Distance to the site's neighbours and maximum gap near the Fermi level for silver-doped crystals

The distance to the site's neighbours and maximum gap near the Fermi level given below for 13 silver-doped crystals were obtained from r2SCAN calculations performed with the unnamed plane-wave code.

```
crystal     crystal structure                                                               defect  mean distance to neighbours (Å)  max. gap near the Fermi level (eV)
BaCu2O2              I4_1/amd                                           Ag-doped, cell of 30 atoms                           2.0839                               1.664
Zn3CdO4                    Pm  Ag-doped, −1.5% biaxial strain in the (001) plane, cell of 32 atoms                           2.1861                               0.228
Cu2HgSiTe4              I-42m                                           Ag-doped, cell of 32 atoms                           2.7397                               0.277
GaCuTe2                 I-42d                                           Ag-doped, cell of 40 atoms                           2.7416                               0.704
GaSb              zinc blende                                           Ag-doped, cell of 32 atoms                           2.6664                               0.277
ZnSiN2                 Pna2_1                                           Ag-doped, cell of 32 atoms                           2.2213                               2.690
CdCu2SiS4              Pmn2_1                                           Ag-doped, cell of 32 atoms                           2.5367                               1.627
Mg2Ge            antifluorite                                           Ag-doped, cell of 48 atoms                           2.8121                               0.473
MgCN2                    R-3m                                           Ag-doped, cell of 64 atoms                           2.3616                               3.642
YPtSb            half-Heusler                                           Ag-doped, cell of 48 atoms                           2.9004                               0.461
Mg2ZnCd3O6                 Cm                                           Ag-doped, cell of 24 atoms                           2.1846                               0.393
LiNbO3                    R3c                                           Ag-doped, cell of 40 atoms                           2.4540                               2.808
Na2Be2O3               P2_1/c                                           Ag-doped, cell of 28 atoms                           2.3354                               3.774
```

For the crystals considered here, knowing the maximum gap near the Fermi level gives little indication of the distance to the site's neighbours. Averaged over the 5 crystals that contain oxygen, the distance to the site's neighbours is 2.2488 Å. For the other crystals the average is 2.6225 Å.